**Calculated values of mean nearest-neighbour distance and surface energy across films with (001) faces**

This table collects the calculated mean nearest-neighbour distance and surface energy of 13 films with (001) faces. The chgnet package serves for all calculations, which use CHGNet 0.3.0.

```json
[
  {"crystal": "CrB(001)", "crystal structure": "Cmcm", "film": "10.1 Å", "mean nearest-neighbour distance (Å)": 1.956, "surface energy (J/m²)": 2.2},
  {"crystal": "Fe2MoB4(001)", "crystal structure": "Immm", "film": "12.5 Å", "mean nearest-neighbour distance (Å)": 1.937, "surface energy (J/m²)": 1.1},
  {"crystal": "HfSiO4(001)", "crystal structure": "I4_1/a", "film": "10.5 Å", "mean nearest-neighbour distance (Å)": 1.739, "surface energy (J/m²)": 0.7},
  {"crystal": "Rh(001)", "crystal structure": "fcc", "film": "13.2 Å", "mean nearest-neighbour distance (Å)": 2.687, "surface energy (J/m²)": 1.8},
  {"crystal": "FeSb2(001)", "crystal structure": "Pnnm", "film": "7.8 Å", "mean nearest-neighbour distance (Å)": 2.490, "surface energy (J/m²)": 0.5},
  {"crystal": "V4GaS8(001)", "crystal structure": "F-43m", "film": "14.4 Å", "mean nearest-neighbour distance (Å)": 2.282, "surface energy (J/m²)": 0.2},
  {"crystal": "ZrTi4N5(001)", "crystal structure": "I4/m", "film": "4.3 Å", "mean nearest-neighbour distance (Å)": 2.044, "surface energy (J/m²)": 0.8},
  {"crystal": "SnO2(001)", "crystal structure": "Pbcn", "film": "5.3 Å", "mean nearest-neighbour distance (Å)": 2.021, "surface energy (J/m²)": 1.0},
  {"crystal": "TaC(001)", "crystal structure": "rock salt", "film": "4.4 Å", "mean nearest-neighbour distance (Å)": 2.175, "surface energy (J/m²)": 0.8},
  {"crystal": "Ni(001)", "crystal structure": "fcc", "film": "10.4 Å", "mean nearest-neighbour distance (Å)": 2.460, "surface energy (J/m²)": 2.0},
  {"crystal": "Nb(001)", "crystal structure": "bcc", "film": "11.4 Å", "mean nearest-neighbour distance (Å)": 2.836, "surface energy (J/m²)": 1.9},
  {"crystal": "MgSiO3(001)", "crystal structure": "Pnma", "film": "7.2 Å", "mean nearest-neighbour distance (Å)": 1.824, "surface energy (J/m²)": 1.0},
  {"crystal": "HfSO(001)", "crystal structure": "P2_13", "film": "11.3 Å", "mean nearest-neighbour distance (Å)": 2.187, "surface energy (J/m²)": 0.8}
]
```

Of all entries, Nb(001) shows the largest mean nearest-neighbour distance, at 2.836 Å, while HfSiO4(001) shows the smallest mean nearest-neighbour distance, at 1.739 Å. We find no clear trend linking the mean nearest-neighbour distance to the surface energy across these crystals. FeSb2(001) and Ni(001) have nearly the same mean nearest-neighbour distance (2.490 Å and 2.460 Å) but clearly different surface energy (0.5 J/m² and 2.0 J/m²).